**Distance to the site's neighbours, change in volume per atom and density of states near the Fermi level of point defects in crystals that contain silver**

Using VASP and PBEsol, the distance to the site's neighbours, change in volume per atom and density of states near the Fermi level were calculated for 19 point defects in crystals that contain silver, as listed in the table below.

| crystal | crystal structure | defect | mean distance to neighbours (Å) | change in volume (%) | DOS within 0.4 eV of the Fermi level (states/eV per atom) |
|---|---|---|---|---|---|
| Al5Ag | C2/m | In-doped, cell of 36 atoms | 2.92 | 1.4 | 0.4 |
| AgAuSb | P4/nmm | Zn-doped, cell of 24 atoms | 2.92 | −0.1 | 0.3 |
| TiAg | P4/nmm | 6.25% In | 2.92 | 0.8 | 0.6 |
| MgAg | R-3m | 25% Zn | 2.90 | −4.6 | 0.3 |
| Mg2Ag5 | Immm | 10% Au | 2.90 | −0.8 | 0.3 |
| Ti2Ag | I4/mmm | Zn-doped, cell of 27 atoms | 2.87 | −0.6 | 0.8 |
| AgAu3 | Cu3Au type | Mg-doped, cell of 32 atoms | 2.87 | 0.0 | 0.3 |
| Ag | hcp | Si-doped, cell of 36 atoms | 2.84 | −0.7 | 0.3 |
| AgAu2Pd | P2/m | 25% Mg | 2.84 | −0.5 | 0.3 |
| Cu2AgSn | Amm2 | 25% As | 2.82 | −1.3 | 0.3 |
| Cu3Ag3Sn2 | Pm | 16.7% Ni | 2.78 | −3.3 | 0.3 |
| Al5Cu3Ag2 | Cm | 16.7% Pt | 2.72 | −0.7 | 0.2 |
| AlCu2Ag2 | R3m | 25% Si | 2.71 | −0.5 | 0.3 |
| SrAg4SbAs | R3m | Ge-doped, cell of 28 atoms | 2.67 | 0.2 | 0.2 |
| Cu3Ag | C2/m | 5.56% Pd | 2.65 | 1.2 | 0.3 |
| AlAgTe2 | Pm | Pt-doped, cell of 32 atoms | 2.60 | −0.8 | 0.5 |
| Ag2O | CdI2 type | Pb-doped, cell of 27 atoms | 2.17 | 2.7 | 0.5 |
| AgO | P4_2/mmc | 12.5% N | 2.08 | −1.1 | 0.4 |
| Ag5Pb2O6 | P-31m | Sb-doped, cell of 26 atoms | 2.02 | −0.4 | 0.1 |

The density of states near the Fermi level and the change in volume per atom vary largely independently of each other across the table. Of all the crystals listed, Pb-doped Ag2O comes out with the largest change in volume per atom (2.7 %), while MgAg with 25% Zn has the smallest (−4.6 %).